**Work function and density of states near the Fermi level of films that contain titanium**

This table holds calculated values of the work function and density of states near the Fermi level for 13 films that contain titanium. All calculations used r2SCAN and were run in the unnamed code. The geometries used here come from an earlier relaxation with PBEsol.

```
crystal	crystal structure	film	work function (eV)	DOS within 0.2 eV of the Fermi level (states/eV per atom)
TiNiSi(100)	Pnma	9.1 Å	4.77	0.54
TiNi4Mo(110)	C2/m	7.5 Å	4.56	0.85
TiNi2Pt2Mo(010)	Cm	8.2 Å	4.38	0.78
TiTaSi4(110)	F222	8.3 Å	4.23	0.49
ZrTiSi2Ge2(100)	C2	6.6 Å	4.10	0.51
Ti3SeS2(010)	Cm	4.9 Å	3.85	0.80
TiMo3N2(010)	Imm2	6.3 Å	3.80	0.56
Ti2Ta3W5(100)	–	8 Å, Ti at the surface	3.73	1.09
Ti4HgPbC2(11-20)	P-6m2	4.7 Å	3.54	0.63
TiMo(100)	Cmmm	4.7 Å	3.49	1.18
LaTiGe2(001)	Cmcm	8.3 Å	3.39	0.99
Ti2CN(10-10)	R-3m	3.5 Å	3.14	0.32
ZrTi2N3(110)	I4/mmm	8.7 Å	2.30	0.47
```

The highest density of states near the Fermi level belongs to TiMo(100), at 1.18 states/eV per atom. The lowest belongs to Ti2CN(10-10), at 0.32 states/eV per atom. Sorting by the density of states near the Fermi level does not put the work function in any recognisable order here.